Calculated elastic constant C44 and bulk modulus of crystals of three elements

The table lists the elastic constant C44 and bulk modulus of 11 crystals of three elements. All values come from calculations with PET-OMAD-S in UPET.

```
crystal     structure  C44 (GPa)  bulk modulus (GPa)
Ca4CCl4        I4/mmm         36               50.63
Ca3SbN          Pm-3m         54               60.27
ZrMoTe8          P422          5               35.16
AlInO3       P6_3/mmc        112              192.03
Li7SbO6            R3         69               91.64
PtIrSi   half-Heusler         60              243.21
ScAlP2           R-3m         49              103.79
In2CS             R3m         20               70.52
TaCuW2          F-43m        115              230.20
NaMo3O9        P6/mmm         48              164.56
KNaTe          P4/nmm         10               16.42
```

TaCuW2 shows the highest elastic constant C44 in the table, at 115 GPa, while ZrMoTe8 shows the lowest elastic constant C44, at 5 GPa. In most pairs of crystals, the one with the higher bulk modulus also has the higher elastic constant C44. Compared with AlInO3, PtIrSi has a higher bulk modulus (243.21 GPa against 192.03 GPa) and still an elastic constant C44 that is lower (60 GPa against 112 GPa).